### The densities of crystals that contain bromine

For 20 crystals that contain bromine, the densities were calculated with rev-vdW-DF2 using VASP, and the results are collected in the following table. No calculation is needed for the mean atomic mass, which is given by the formula.

| crystal | structure | density (g/cm³) | mean atomic mass (u) |
|---|---|---|---|
| NaAlBrN | R3m | 2.6 | 36.0 |
| Si3GeP4Br4 | C2 | 3.0 | 50.0 |
| K2CdBr2F2 | P4/mmm | 3.4 | 55.5 |
| PBr3 | P6_3 | 3.5 | 67.7 |
| GeBr4 | P-43m | 3.7 | 78.4 |
| Ca2SnPBr3 | P4/mmm | 3.8 | 67.1 |
| Zn2PBr | P3m1 | 4.2 | 60.4 |
| CrBr2 | P-1 | 4.5 | 70.6 |
| CuSn2SbBr8 | P4mm | 4.6 | 88.5 |
| Cu2SeBr2 | Pmmm | 4.6 | 73.2 |
| Ru2Br3Cl3 | Amm2 | 4.7 | 68.5 |
| SiSbBr | P3m1 | 4.8 | 76.6 |
| NiBr3 | R-3 | 5.1 | 74.6 |
| SnPbBr4 | P2/m | 5.2 | 107.6 |
| CrAsBr | P3m1 | 5.3 | 68.9 |
| InFePBr | P4mm | 5.4 | 70.4 |
| PbBr2 | R-3m | 5.7 | 122.3 |
| BiBr | C2/m | 6.9 | 144.4 |
| RuAsBr | P-6m2 | 6.9 | 85.3 |
| NbWP2Br2 | P-6m2 | 7.1 | 83.1 |

On the whole, a higher density goes with a higher mean atomic mass in this table. Compared with CuSn2SbBr8, InFePBr has the higher density (5.4 g/cm³ against 4.6 g/cm³). Even so, its mean atomic mass is lower: 70.4 u against 88.5 u. The lower density of CuSn2SbBr8 compared with InFePBr, in spite of its heavier atoms, comes from the larger space each atom takes up. With a volume per atom of 32.025 Å³ against 21.837 Å³, the volume term outweighs the mass term. At one end of the range lies NbWP2Br2, with a density of 7.1 g/cm³. At the other lies NaAlBrN, with 2.6 g/cm³.